**Volume per atom, maximum zone-centre phonon frequency without LO shift, density and minimum direct gap for a set of crystals of space group C222_1**

This table gathers calculated values of volume per atom, maximum zone-centre phonon frequency without LO shift, density and minimum direct gap for 9 crystals of space group C222_1. The calculations used PBEsol and were run in the unnamed code.

| crystal | volume per atom (Å³) | max. phonon at Γ, no LO shift (cm⁻¹) | density (g/cm³) | minimum direct gap (eV) |
|---|---|---|---|---|
| AlGa2Sb2As | 26.57 | 343.47 | 5.1 | 0.36 |
| NaLiIn2Se4 | 29.27 | 316.24 | 4.1 | 1.46 |
| GeO2 | 16.36 | 1030.55 | 3.5 | 3.45 |
| NaLiAl2Se4 | 25.14 | 402.88 | 3.3 | 2.52 |
| Se2C | 20.19 | 656.50 | 4.7 | 0.81 |
| GeSe2 | 29.67 | 286.36 | 4.3 | 1.09 |
| SnSe2 | 34.23 | 244.12 | 4.5 | 0.77 |
| NaLiGa2Se4 | 25.47 | 301.71 | 4.0 | 1.89 |
| SnSiO4 | 16.33 | 1035.28 | 3.6 | 3.02 |

Crystals with a larger minimum direct gap tend to have a lower density. The trend does not hold for GeO2 and NaLiAl2Se4. Although GeO2 has the larger minimum direct gap (3.45 eV versus 2.52 eV), its density of 3.5 g/cm³ is higher than the 3.3 g/cm³ of NaLiAl2Se4.